**Calculated electron mean free path at 300 K, electron–phonon coupling constant, Fermi velocity and basal-plane phonon-limited resistivity at 300 K of crystals that contain ruthenium**

For 15 crystals that contain ruthenium, I calculated the electron mean free path at 300 K, electron–phonon coupling constant, Fermi velocity and basal-plane phonon-limited resistivity at 300 K with r2SCAN in the unnamed plane-wave code. The results are in the table below.

| crystal | structure | electron mean free path at 300 K (nm) | electron–phonon coupling λ | mean Fermi velocity (×10⁵ m/s) | basal-plane phonon-limited resistivity at 300 K (μΩ cm) |
|---|---|---|---|---|---|
| CuRu3 | P4/mmm | 2.7 | 0.9 | 4.1 | 17 |
| Ti2AlRu | P4/mmm | 2.8 | 0.5 | 2.4 | 43 |
| Ta2Ru | I4/mmm | 3.5 | 1.7 | 3.8 | 40 |
| NiRu | P4/nmm | 4.8 | 0.5 | 3.6 | 10 |
| PtRu3 | P-6m2 | 6.4 | 0.4 | 5.2 | 9 |
| CuRu3 | P-6m2 | 7.0 | 0.4 | 5.2 | 9 |
| PdRu | P4/nmm | 7.1 | 0.5 | 4.8 | 8 |
| NbPtIrRu | P4mm | 7.3 | 0.4 | 4.4 | 13 |
| RhRu3 | P-6m2 | 7.3 | 0.4 | 5.7 | 8 |
| AlGaRu2 | P4/mmm | 7.4 | 0.4 | 4.6 | 9 |
| PtRu | P4/nmm | 7.5 | 0.5 | 5.7 | 8 |
| Al2Ru | P4/mmm | 14.1 | 0.3 | 8.7 | 7 |
| Al2NiRu | P4/mmm | 18.0 | 0.2 | 5.5 | 9 |
| Al2CoRu | P4/mmm | 18.8 | 0.2 | 4.6 | 8 |
| NbAlRu2 | P4/mmm | 24.9 | 0.3 | 4.8 | 11 |

- Crystals with a higher basal-plane phonon-limited resistivity at 300 K tend, on the whole, to have a lower Fermi velocity.
- For PtRu3 and Al2CoRu the tendency is reversed. The basal-plane phonon-limited resistivity at 300 K is 9 μΩ cm for PtRu3 and 8 μΩ cm for Al2CoRu, while the Fermi velocity is 5.2 ×10⁵ m/s and 4.6 ×10⁵ m/s, so that the Fermi velocity of PtRu3 is higher despite its higher basal-plane phonon-limited resistivity at 300 K.
- Comparing Al2NiRu with PdRu gives a further counterexample: the basal-plane phonon-limited resistivity at 300 K is 9 μΩ cm for Al2NiRu and 8 μΩ cm for PdRu, whereas the Fermi velocity is 5.5 ×10⁵ m/s for Al2NiRu and 4.8 ×10⁵ m/s for PdRu, so the Fermi velocity of Al2NiRu is higher despite its higher basal-plane phonon-limited resistivity at 300 K.
- Of the crystals in the table, Al2Ru has the highest Fermi velocity, at 8.7 ×10⁵ m/s, and Ti2AlRu has the lowest Fermi velocity, at 2.4 ×10⁵ m/s.
- For NiRu 3.6 ×10⁵ m/s, PdRu 4.8 ×10⁵ m/s, PtRu 5.7 ×10⁵ m/s, in which one element is replaced by the next one down its group, the Fermi velocity rises each time.